The table lists the lattice parameter a and density of 6 crystals of space group P3m1 that contain nitrogen, calculated with PW91 in SIESTA.

```
crystal  a (Å)  density (g/cm³)
In2PN     3.91             5.33
ScInN2    3.58             5.06
AlGaPN    3.56             3.65
ScGaN2    3.38             4.46
ScAlN2    3.35             3.29
Ni2BrN    3.29             5.99
```

Of all crystals listed, Ni2BrN has the highest density (5.99 g/cm³), while ScAlN2 has the lowest density (3.29 g/cm³). The density does not follow the lattice parameter a in any clear way here. A similar lattice parameter a does not guarantee a similar density. ScInN2 and AlGaPN have a lattice parameter a of 3.58 Å and 3.56 Å but a density of 5.06 g/cm³ and 3.65 g/cm³.

The volumes from PW91 are usually slightly larger than measured. Consequently, the densities are slightly underestimated.